Calculated longitudinal speed of sound, elastic constant C44, Poisson's ratio and mean nearest-neighbour distance across crystals that contain aluminium

The table lists the longitudinal speed of sound, elastic constant C44, Poisson's ratio and mean nearest-neighbour distance of 14 crystals that contain aluminium, which we calculate with r2SCAN in the unnamed code.

\begin{tabular}{lrrrr}
\hline
crystal & longitudinal speed of sound (km/s) & C44 (GPa) & Poisson's ratio & mean nearest-neighbour distance (Å) \\
\hline
TiAl2Ag (P-6m2) & 6.170 & 71 & 0.256 & 2.794 \\
Al3GaIn2Sb6 (P3m1) & 4.236 & 23 & 0.264 & 2.699 \\
AlPd (R-3m) & 5.562 & 58 & 0.335 & 2.623 \\
AlCu2Ru (P-3m1) & 5.798 & 68 & 0.320 & 2.583 \\
Al2NiRh (P4/mmm) & 6.629 & 127 & 0.298 & 2.516 \\
Al2CoNi (Heusler) & 7.302 & 145 & 0.231 & 2.477 \\
GaAlAs2 (P-4m2) & 5.501 & 59 & 0.242 & 2.456 \\
AlInP2 (I-42d) & 6.068 & 56 & 0.273 & 2.419 \\
ZnAlGaSe4 (I-4) & 4.155 & 38 & 0.245 & 2.415 \\
HfTa3Al2C2 (P3m1) & 5.708 & 153 & 0.223 & 2.356 \\
TiNbAlC (P-6m2) & 7.957 & 133 & 0.207 & 2.316 \\
ZnAlSeN (R3m) & 6.208 & 42 & 0.283 & 2.087 \\
ScAlIn2O6 (P-6m2) & 7.188 & 88 & 0.321 & 2.001 \\
ScAlGaInO6 (R3) & 7.806 & 91 & 0.299 & 1.963 \\
\hline
\end{tabular}

The table places TiNbAlC at the top in longitudinal speed of sound, with 7.957 km/s, and ZnAlGaSe4 at the bottom, with 4.155 km/s. Where the elastic constant C44 is higher, the longitudinal speed of sound is usually higher too. One exception involves HfTa3Al2C2 and ScAlIn2O6. The elastic constant C44 of HfTa3Al2C2 is higher (153 GPa against 88 GPa), but its longitudinal speed of sound is lower (5.708 km/s against 7.188 km/s). The comparison of AlCu2Ru with ZnAlSeN gives a further exception. With 68 GPa against 42 GPa, AlCu2Ru has the higher elastic constant C44, while its longitudinal speed of sound of 5.798 km/s is lower than the 6.208 km/s of ZnAlSeN. The mean longitudinal speed of sound reaches 5.425 km/s among the 4 crystals that contain gallium and 6.459 km/s among the rest.